## A look at density of states near the Fermi level and maximum atomic spin moment in films with (100) faces that contain silicon

Here 6 films with (100) faces that contain silicon are set side by side by their density of states near the Fermi level and maximum atomic spin moment. Every value was computed with PBE using VASP 6.6.1. The crystal structures used here had previously been brought to equilibrium with PBEsol.

```
crystal              crystal structure                     film  DOS within 0.2 eV of the Fermi level (states/eV per atom)  max. spin moment of an atom (μB)
CoRuSi2(100)                      P2_1                    9.1 Å                                                      0.487                             0.000
CoRuSiGe(100)                        –  14 Å, Ge at the surface                                                      0.527                             0.655
Co3Ru3Si3Ge2Sn(100)                  –  14 Å, Sn at the surface                                                      0.544                             0.649
Co3Ru3Si3Ge2Pb(100)                  –  14 Å, Pb at the surface                                                      0.571                             0.636
Mn2SiGe(100)                      P2_1                   13.7 Å                                                      0.615                             2.803
Co3PdRu3Si3Ge2(100)                  –  14 Å, Pd at the surface                                                      0.728                             1.177
```

CoRuSi2(100) has the smallest maximum atomic spin moment in the table (0.000 μB), and Mn2SiGe(100) the largest (2.803 μB). There is a general trend linking the two properties. Crystals whose density of states near the Fermi level is higher mostly have a maximum atomic spin moment that is larger too. The trend does not always hold. Co3Ru3Si3Ge2Pb(100) has a higher density of states near the Fermi level than CoRuSiGe(100) (0.571 states/eV per atom against 0.527 states/eV per atom), yet its maximum atomic spin moment is smaller: 0.636 μB compared with 0.655 μB.